# Computed density, density of states near the Fermi level and mean nearest-neighbour distance of crystals of four elements

The following table covers 11 crystals of four elements. It shows their calculated density, density of states near the Fermi level and mean nearest-neighbour distance, obtained with PBE+D4 in CP2K.

```
crystal,structure,density (g/cm³),DOS within 0.2 eV of the Fermi level (states/eV per atom),mean nearest-neighbour distance (Å)
SrZnAlSi2,P3m1,3.6,0.36,2.6315
Al3SbPN,Imm2,3.7,0.21,2.2075
Cs2RbAgF6,Fm-3m,4.4,1.01,2.4238
Al2BSb2As,P3m1,4.4,0.09,2.4284
Cs2NaAgF6,Fm-3m,4.7,0.95,2.3658
Sr2CuBr2O2,I4/mmm,5.2,0.13,2.4955
Ga3SbPN,Imm2,5.4,0.20,2.2508
InBSbAs,Pmm2,5.8,0.47,2.2865
GaInSbN,P3m1,6.1,0.21,2.2006
LiHgB2C2,P-3m1,6.7,0.23,1.9092
SrAg4SbAs,R3m,7.8,0.14,2.8211
```

- The highest density of states near the Fermi level in this set belongs to Cs2RbAgF6, and the lowest density of states near the Fermi level belongs to Al2BSb2As. Their values are 1.01 states/eV per atom and 0.09 states/eV per atom.
- The mean nearest-neighbour distance does not follow the density of states near the Fermi level in any obvious way. Neither one rises or falls with the other across the table.
- Averaged over the 3 crystals that contain silver, the density of states near the Fermi level is 0.70 states/eV per atom. Averaged over all other crystals, it is 0.24 states/eV per atom.